Computed degree of spin polarisation near the Fermi level, density and net spin moment per atom of selected crystals of space group R3m

For 6 crystals of space group R3m, the degree of spin polarisation near the Fermi level, density and net spin moment per atom given below were obtained from PBEsol calculations performed in VASP.

```
crystal	degree of spin polarisation (%)	density (g/cm³)	net moment per atom (μB)
Zr2VMo2N5	1.90	7.9	0.1
V2Mn3Ga2Co	76.03	8.3	0.2
KVS2	99.96	3.2	0.5
CoAgBr2	97.20	5.7	0.5
InFeO3	54.50	6.8	0.5
CrCdTeSe	100.00	5.5	1.0
```

The lowest density in the table is that of KVS2 (3.2 g/cm³), and the highest density is that of V2Mn3Ga2Co (8.3 g/cm³). In most cases, the density is lower where the degree of spin polarisation near the Fermi level is higher. V2Mn3Ga2Co and Zr2VMo2N5 depart from this tendency. V2Mn3Ga2Co has the higher degree of spin polarisation near the Fermi level (76.03 % against 1.90 %), yet its density (8.3 g/cm³) is higher than that of Zr2VMo2N5 (7.9 g/cm³).